Below are calculated mean nearest-neighbour distance and band gap for 7 films with (10-11) faces. The method throughout is PBE, and the code is VASP 6.6.1.

```
crystal,crystal structure,film,mean nearest-neighbour distance (Å),band gap (eV)
Ga2O3(10-11),R-3c,6.3 Å,1.8938,2.4
Li2SnN2(10-11),P-3m1,5.1 Å,2.1235,1.1
LaAl2Pb2(10-11),P-3m1,10.9 Å,2.9456,0.0
BaAg2S2(10-11),P-3m1,13.5 Å,2.6486,0.9
NaSbO3(10-11),R-3,4.5 Å,2.0053,2.3
PdIr(10-11),R-3m,7.1 Å,2.6603,0.0
Te(10-11),P3_121,15.8 Å,2.8607,0.0
```

Where the band gap is larger, the mean nearest-neighbour distance is usually smaller.